Distance to the site's neighbours and substitution energy of indium-doped crystals

Calculations with PBEsol in the unnamed code gave the distance to the site's neighbours and substitution energy of 11 indium-doped crystals, which are collected in the table.

```
crystal   crystal structure                      defect  mean distance to neighbours (Å)  substitution energy (eV)
CoSi                  P2_13  In-doped, cell of 32 atoms                             2.65                       5.1
MoN                  P6_3mc  In-doped, cell of 32 atoms                             2.29                       3.9
HfTi2WO8               Cmm2  In-doped, cell of 24 atoms                             2.16                       3.7
HfNi2Si2             I4/mmm  In-doped, cell of 25 atoms                             2.45                       2.6
Al2Ru                  Fddd  In-doped, cell of 48 atoms                             2.71                       1.6
WSiGe                  Amm2  In-doped, cell of 24 atoms                             2.76                       1.2
PdPtGe                   Pm  In-doped, cell of 27 atoms                             2.73                       0.4
ZrZn2           cubic Laves  In-doped, cell of 24 atoms                             2.68                       0.2
Ti                      hcp  In-doped, cell of 36 atoms                             2.90                      -0.4
BaRuO3             P6_3/mmc  In-doped, cell of 40 atoms                             2.14                      -0.5
Sr2Cu3O5               Cmmm  In-doped, cell of 40 atoms                             2.07                      -0.8
```

Among these crystals the substitution energy is highest for In-doped CoSi (5.1 eV) and lowest for In-doped Sr2Cu3O5 (-0.8 eV). In this table the substitution energy and the distance to the site's neighbours show no clear relation. Averaged over the 3 crystals that contain silicon, the substitution energy is 3.0 eV, against 1.0 eV for the remaining crystals. All defects are taken as neutral. Their energies are given for exchange of atoms with the pure elements.